Net spin moments per atom of crystals of space group C2/m

The net spin moments per atom of 14 crystals of space group C2/m follow. They were calculated with VASP, using PBE. A relaxation with PBEsol preceded these calculations. The mass column needs no calculation. The formula fixes it.

| crystal | net moment per atom (μB) | mean atomic mass (u) |
|---|---|---|
| NaFeO2 | 0.000 | 27.7 |
| MnFe2Ni3 | 1.531 | 57.1 |
| Li2TaVGa2S8 | 0.143 | 45.8 |
| Co2Ni3Cu | 0.835 | 59.6 |
| Cd13Fe | 0.121 | 108.4 |
| CoCu4 | 0.273 | 62.6 |
| MnFe2 | 0.000 | 55.5 |
| Sr2NiTeO6 | 0.200 | 45.8 |
| CsSrFe4As4 | 0.175 | 74.4 |
| MnCoSb6 | 0.250 | 105.6 |
| Fe3Ni8Pt | 1.182 | 69.3 |
| Cr5Te8 | 1.098 | 98.5 |
| Co3Cu2 | 0.966 | 60.8 |
| MnAu | 0.000 | 126.0 |

No consistent relation between the mean atomic mass and the net spin moment per atom appears in this set. The mean net spin moment per atom is 0.937 μB for the 4 crystals that contain nickel, and 0.303 μB for the rest.